Calculations with VASP 6.6.1 at the rev-vdW-DF2 level have now been completed for 6 sheets that contain tellurium, and the table gives their minimum direct gap, electron affinity and ionisation energy. All structures come from an earlier relaxation with PBE+D3(BJ).

| crystal | form | minimum direct gap (eV) | electron affinity (eV) | ionisation energy (eV) |
|---|---|---|---|---|
| Bi2Te2Se | single layer | 1.2 | 4.66 | 5.5 |
| CuTe2Cl | 3 layers | 0.7 | 4.65 | 5.2 |
| Bi2Te3 | 2 layers | 0.6 | 4.61 | 5.2 |
| Ga5InTe6 | single layer | 1.3 | 3.83 | 5.1 |
| BiSbTe3 | 2 layers | 0.5 | 4.58 | 5.0 |
| WTeS | 2 layers | 1.1 | 3.92 | 4.9 |

For ionisation energy, the range runs from 4.9 eV for WTeS up to 5.5 eV for Bi2Te2Se. Looking across the table, ionisation energy and electron affinity tend to rise together, although the trend is not strict. Against this trend, Ga5InTe6 has a higher ionisation energy than BiSbTe3 (5.1 eV and 5.0 eV), but its electron affinity of 3.83 eV is smaller than the 4.58 eV of BiSbTe3.